# Point defects in crystals that contain niobium: computed substitution energy and density of states near the Fermi level

Below you will find substitution energy and density of states near the Fermi level of 8 point defects in crystals that contain niobium. The numbers come from PBEsol calculations run in GPAW.

```
crystal  crystal structure                            defect  substitution energy (eV)  DOS within 0.4 eV of the Fermi level (states/eV per atom)
HfNbAlC              P-3m1        Ti-doped, cell of 32 atoms                    -0.037                                                      0.345
Nb3Ga                Pm-3n        In-doped, cell of 32 atoms                     0.771                                                      1.231
NbWC                  P3m1        Ta-doped, cell of 27 atoms                    -0.803                                                      0.370
NbS2                     –  V-doped, sheet, cell of 36 atoms                     0.609                                                      0.509
TiNbSi4               Amm2        Ta-doped, cell of 30 atoms                     0.945                                                      0.418
Nb3Al                Pm-3n        Fe-doped, cell of 32 atoms                     0.327                                                      1.149
Ta4NbC5               R-3m        Cl-doped, cell of 40 atoms                     3.022                                                      0.325
TaNbC2               P-6m2        Ti-doped, cell of 32 atoms                    -0.514                                                      0.385
```

There is no obvious pattern connecting density of states near the Fermi level with substitution energy in the table. Of all the crystals listed, Cl-doped Ta4NbC5 has the highest substitution energy (3.022 eV) and Ta-doped NbWC the lowest (-0.803 eV).

We treat the defects as neutral and take the pure elements as the source and sink for exchanged atoms.